Calculated volume per atom and density across crystals of three elements

For 10 crystals of three elements, the table gives the volume per atom and density that VASP 6.6.1 yields at the PBE level. We derive the mean atomic mass from the formula, not from the calculations. PBE usually gives volumes slightly larger than measured, and so densities slightly too low.

| crystal | structure | volume per atom (Å³) | density (g/cm³) | mean atomic mass (u) |
|---|---|---|---|---|
| Li2WN2 | I4/mmm | 8.2 | 9.09 | 45.1 |
| YWF3 | cubic perovskite | 15.9 | 6.90 | 65.9 |
| ZrPdTe3 | cubic perovskite | 28.2 | 6.84 | 116.1 |
| TiTaSi4 | F222 | 14.4 | 6.56 | 56.9 |
| SiBi2Te5 | I4mm | 34.8 | 6.47 | 135.5 |
| HfTeSe5 | P3m1 | 28.5 | 5.83 | 100.1 |
| SrCoN2 | P4/mmm | 13.4 | 5.39 | 43.6 |
| Zr2Si2C | Pm | 15.5 | 5.35 | 50.1 |
| Be3CdS4 | P3m1 | 17.1 | 3.25 | 33.5 |
| Li2BeS3 | P-3m1 | 14.3 | 2.30 | 19.8 |

SiBi2Te5 shows the largest volume per atom in the table (34.8 Å³), while Li2WN2 shows the smallest (8.2 Å³). Crystals with a higher mean atomic mass mostly have a larger volume per atom as well. An exception is TiTaSi4, whose mean atomic mass of 56.9 u is higher than that of Be3CdS4 (33.5 u), while its volume per atom, 14.4 Å³, is smaller than that of Be3CdS4, 17.1 Å³. For the 3 crystals that contain tellurium, the mean volume per atom is 30.5 Å³, while the remaining crystals average 14.1 Å³.